Data for point defects in crystals that contain phosphorus: outward shift of the neighbours and maximum gap near the Fermi level

The table lists the outward shift of the neighbours and maximum gap near the Fermi level of 13 point defects in crystals that contain phosphorus, calculated with PBE in GPAW.

```
crystal	crystal structure	defect	mean outward shift of neighbours (Å)	max. gap near the Fermi level (eV)
AlIn3P4	P-43m	P-on-In antisite, cell of 32 atoms	-0.10	0.5
Al8AsP7	Pmm2	P-on-Al antisite (site 1 of 6), cell of 32 atoms	0.03	0.6
In3AsP2	I-4m2	As-on-In antisite (next to 4 P), cell of 30 atoms	-0.03	0.4
BP	zinc blende	B-on-P antisite, cell of 54 atoms	-0.13	1.1
Al3As2P	Imm2	As-on-P antisite, cell of 30 atoms	0.07	1.5
InP	zinc blende	P vacancy, cell of 31 atoms	-0.21	0.8
Li2ZnCdP2	R3m	P vacancy (next to 3 Cd, 4 Li and 1 Zn), cell of 23 atoms	-0.04	0.4
Si2P2O	Cmc2_1	P vacancy, cell of 29 atoms	-0.36	0.8
GaAlP2	R3m	Ga-on-Al antisite, cell of 28 atoms	0.01	0.7
CsP4F13	I-4	F vacancy (site 3 of 4), cell of 35 atoms	0.00	3.5
Al5As4P	R3m	Al vacancy (site 3 of 5), cell of 29 atoms	0.02	0.8
GeP	–	P vacancy (site 3 of 3), sheet, cell of 35 atoms	-0.15	0.6
AlIn3AsP3	Pm	P-on-As antisite, cell of 32 atoms	-0.07	0.8
```

No clear relation between maximum gap near the Fermi level and outward shift of the neighbours appears in this table. Mean outward shift of the neighbours: 0.00 Å for the 5 crystals that contain arsenic, −0.12 Å for the rest.